We calculated the formation energy and volume per atom of 12 crystals of space group Cm with LDA, using CP2K 2026.2. The values are collected below. Some of these crystals exist only on paper, and calculations of this kind cannot tell whether they can be made.

| crystal | formation energy (eV/atom) | volume per atom (Å³) |
|---|---|---|
| BiSbTe3 | -0.10 | 31.8 |
| Ga3In3Sb5As | -0.14 | 29.7 |
| GeSn2Te3Se | -0.15 | 28.8 |
| GaIn4Sb2As3 | -0.17 | 28.8 |
| Cd4TeSeS2 | -0.53 | 27.3 |
| GePbSe3 | -0.16 | 26.4 |
| BiSbSe3 | -0.22 | 26.2 |
| Sc2Sb2Te3Se3 | -0.72 | 26.1 |
| BiSbS3 | -0.31 | 23.3 |
| TiSn2Se2S4 | -0.70 | 21.5 |
| CdSnO3 | -1.48 | 12.2 |
| B3AsP2 | -0.31 | 11.9 |

The highest formation energy in the table belongs to BiSbTe3 (-0.10 eV/atom), the lowest to CdSnO3 (-1.48 eV/atom). The formation energy and the volume per atom tend to rise together: where the formation energy is higher, the volume per atom is usually larger. B3AsP2 and Sc2Sb2Te3Se3 break the pattern. B3AsP2 has the higher formation energy, -0.31 eV/atom to -0.72 eV/atom, but its volume per atom is smaller, 11.9 Å³ to 26.1 Å³. The same happens for BiSbSe3 compared with Cd4TeSeS2. With -0.22 eV/atom against -0.53 eV/atom, BiSbSe3 has the higher formation energy of the two, while its volume per atom (26.2 Å³) is smaller than that of Cd4TeSeS2 (27.3 Å³). The series BiSbS3 -0.31 eV/atom, BiSbSe3 -0.22 eV/atom, BiSbTe3 -0.10 eV/atom shows the formation energy increasing with each heavier element of the group.